Values of distance to the site's neighbours and change in volume per atom obtained for point defects in crystals that contain phosphorus

For 7 point defects in crystals that contain phosphorus, the distance to the site's neighbours and change in volume per atom were calculated with r2SCAN+D4 using the unnamed plane-wave code, and the results are given in the following table.

\begin{tabular}{lrrrr}
\hline
crystal & crystal structure & defect & mean distance to neighbours (Å) & change in volume (\%) \\
\hline
InP & rock salt & Si-doped, cell of 32 atoms & 2.4826 & -1.460 \\
Ga7As3P4 & R3 & In-doped, cell of 28 atoms & 2.5447 & 1.724 \\
In3AsP2 & P3m1 & Se-doped, cell of 24 atoms & 2.7424 & 2.306 \\
AlGaIn2P4 & Pm & 25\% Si & 2.5191 & 2.523 \\
ZnCdSi2P4 & I-4 & Au-doped, cell of 40 atoms & 2.4181 & -0.789 \\
AlGa3PN3 & Cm & 5.56\% Zn & 2.1101 & -0.542 \\
AlInP2 & P-4m2 & Mg-doped, cell of 32 atoms & 2.5099 & 1.084 \\
\hline
\end{tabular}

The change in volume per atom ranged from -1.460 % for Si-doped InP to 2.523 % for AlGaIn2P4 with 25% Si. On the whole, where the distance to the site's neighbours was larger, the change in volume per atom was larger too. This tendency did not hold for Si-doped InP and AlGa3PN3 with 5.56% Zn. Although Si-doped InP had the larger distance to the site's neighbours (2.4826 Å against 2.1101 Å), its change in volume per atom of -1.460 % was smaller than the -0.542 % of AlGa3PN3 with 5.56% Zn.